Below are the elastic constant C11, static permittivity and Poisson's ratio for 14 crystals that contain lanthanum. All values were calculated with PBEsol using the unnamed plane-wave code.

```
crystal    structure  C11 (GPa)  static relative permittivity  Poisson's ratio
Cs2LiLaF6      Fm-3m         42                         11.78            0.352
LaTeF         P6_3mc         82                         15.23            0.407
CaLa2Se4       I-42d        127                         20.38            0.267
LaLuO3         P-6m2        145                         14.25            0.341
LaAgO2          R-3m        153                         11.88            0.390
LaScO3         P-6m2        157                         16.90            0.356
La2HSe2F       P-6m2        163                         16.31            0.252
LaCuO2      P6_3/mmc        164                         12.46            0.388
La2HSeSF       P-6m2        173                         16.74            0.257
La2HS2F        P-6m2        183                         17.16            0.261
La2MgHfO6         R3        244                         56.31            0.280
La2CdSiO6        R-3        250                         26.77            0.375
CaLa2SiO6        R-3        251                         24.58            0.337
La2ZnSiO6        R-3        260                         28.30            0.359
```

On the whole, the elastic constant C11 is higher where the static permittivity is higher. Against this tendency, CaLa2Se4 has a higher static permittivity than LaCuO2 (20.38 against 12.46) and still a lower elastic constant C11 (127 GPa against 164 GPa). Although Cs2LiLaF6 and LaAgO2 match closely in static permittivity, at 11.78 and 11.88, their elastic constant C11 is clearly different, 42 GPa against 153 GPa. Looking at the static permittivity column, the highest value belongs to La2MgHfO6 (56.31) and the lowest to Cs2LiLaF6 (11.78).